**Computed volume per atom and density for a set of crystals of space group P6/mmm**

For 18 crystals of space group P6/mmm, we report the volume per atom and density as obtained from calculations with PBE, run in the unnamed code. The mean atomic mass in the table is not a result of the calculations but follows directly from the chemical formula.

```json
[
  {"crystal": "K2H5", "volume per atom (Å³)": 31.6, "density (g/cm³)": 0.62, "mean atomic mass (u)": 12},
  {"crystal": "NbH8", "volume per atom (Å³)": 9.7, "density (g/cm³)": 1.92, "mean atomic mass (u)": 11},
  {"crystal": "Be2B3", "volume per atom (Å³)": 8.7, "density (g/cm³)": 1.93, "mean atomic mass (u)": 10},
  {"crystal": "K2Nb2O", "volume per atom (Å³)": 32.6, "density (g/cm³)": 2.85, "mean atomic mass (u)": 56},
  {"crystal": "MgSi2N2", "volume per atom (Å³)": 12.6, "density (g/cm³)": 2.86, "mean atomic mass (u)": 22},
  {"crystal": "BP2", "volume per atom (Å³)": 11.9, "density (g/cm³)": 3.39, "mean atomic mass (u)": 24},
  {"crystal": "La2SbAs3", "volume per atom (Å³)": 46.9, "density (g/cm³)": 3.69, "mean atomic mass (u)": 104},
  {"crystal": "CsH4", "volume per atom (Å³)": 11.2, "density (g/cm³)": 4.08, "mean atomic mass (u)": 27},
  {"crystal": "SbP2", "volume per atom (Å³)": 19.4, "density (g/cm³)": 5.24, "mean atomic mass (u)": 61},
  {"crystal": "LiSb2", "volume per atom (Å³)": 26.0, "density (g/cm³)": 5.32, "mean atomic mass (u)": 83},
  {"crystal": "Sn2H", "volume per atom (Å³)": 21.9, "density (g/cm³)": 6.02, "mean atomic mass (u)": 79},
  {"crystal": "Sb5Se", "volume per atom (Å³)": 29.3, "density (g/cm³)": 6.50, "mean atomic mass (u)": 115},
  {"crystal": "Ba2Hf2O", "volume per atom (Å³)": 30.6, "density (g/cm³)": 7.03, "mean atomic mass (u)": 130},
  {"crystal": "HfAlB4", "volume per atom (Å³)": 9.3, "density (g/cm³)": 7.39, "mean atomic mass (u)": 41},
  {"crystal": "Cd", "volume per atom (Å³)": 23.6, "density (g/cm³)": 7.89, "mean atomic mass (u)": 112},
  {"crystal": "AlRh2", "volume per atom (Å³)": 14.6, "density (g/cm³)": 8.82, "mean atomic mass (u)": 78},
  {"crystal": "Gd3Ru", "volume per atom (Å³)": 24.9, "density (g/cm³)": 9.56, "mean atomic mass (u)": 143},
  {"crystal": "TaRu2", "volume per atom (Å³)": 16.6, "density (g/cm³)": 12.79, "mean atomic mass (u)": 128}
]
```

A higher density mostly goes together with a higher mean atomic mass in this set, with some exceptions. An example that runs the other way is HfAlB4, whose density of 7.39 g/cm³ is higher than the 3.69 g/cm³ of La2SbAs3, while its mean atomic mass, 41 u, is lower than the 104 u found for La2SbAs3.

Although the atoms of La2SbAs3 are heavier on average than those of HfAlB4, La2SbAs3 has the lower density. Density is the mean atomic mass divided by the volume per atom, and the volume per atom of La2SbAs3, 46.9 Å³, is larger than the 9.3 Å³ of HfAlB4, which is enough to explain the result. The 4 crystals that contain hydrogen have a mean density of 3.16 g/cm³, compared with 6.09 g/cm³ for the rest. Of all entries, TaRu2 has the highest density, at 12.79 g/cm³, while K2H5 has the lowest density, at 0.62 g/cm³.